Calculated with LAK in VASP 6.6.1, the lattice parameter a and minimum direct gap of 7 crystals of space group P-3m1 that contain nitrogen are listed here. Mean atomic mass needs no calculation and is derived from the formula.

```json
[
  {"crystal": "Ca2NCl", "mean atomic mass (u)": 32, "a (Å)": 3.6169, "minimum direct gap (eV)": 2.68},
  {"crystal": "Ca2HN", "mean atomic mass (u)": 24, "a (Å)": 3.5157, "minimum direct gap (eV)": 2.10},
  {"crystal": "Ca2NF", "mean atomic mass (u)": 28, "a (Å)": 3.4675, "minimum direct gap (eV)": 1.62},
  {"crystal": "Sc2InN3", "mean atomic mass (u)": 41, "a (Å)": 3.2611, "minimum direct gap (eV)": 2.67},
  {"crystal": "AlIn2N3", "mean atomic mass (u)": 50, "a (Å)": 3.1689, "minimum direct gap (eV)": 1.80},
  {"crystal": "Sc2GaN3", "mean atomic mass (u)": 34, "a (Å)": 3.1613, "minimum direct gap (eV)": 2.57},
  {"crystal": "Sc2AlN3", "mean atomic mass (u)": 26, "a (Å)": 3.1081, "minimum direct gap (eV)": 2.51}
]
```

Lattice parameter a ranges from 3.1081 Å for Sc2AlN3 to 3.6169 Å for Ca2NCl. Mean atomic mass and lattice parameter a show no clear relation in this table. In the series Sc2AlN3 3.1081 Å, Sc2GaN3 3.1613 Å, Sc2InN3 3.2611 Å, one element moves down its group and the lattice parameter a rises each time. Split by whether they contain calcium, the crystals give mean lattice parameters a of 3.5334 Å for the 3 that do and 3.1749 Å for the others.